### Crystals of space group F-43m that contain oxygen compared by maximum atomic spin moment and effective electron mass

The values of maximum atomic spin moment and effective electron mass in this table are calculated, not measured. They come from PBE runs in VASP for 6 crystals of space group F-43m that contain oxygen.

```
crystal     max. spin moment of an atom (μB)  electron mass (mₑ)
SrNbCrGeO6                             2.622               0.401
CaNbCrPbO6                             2.645               0.594
SrNbCrPbO6                             2.658               0.603
MgMnRh4O8                              4.243               0.609
BaNbCrPbO6                             2.682               0.618
Ni4SiGeO8                              1.570               0.860
```

The largest effective electron mass here is 0.860 mₑ, for Ni4SiGeO8. The smallest is 0.401 mₑ, for SrNbCrGeO6. These data show no clear trend of effective electron mass with maximum atomic spin moment.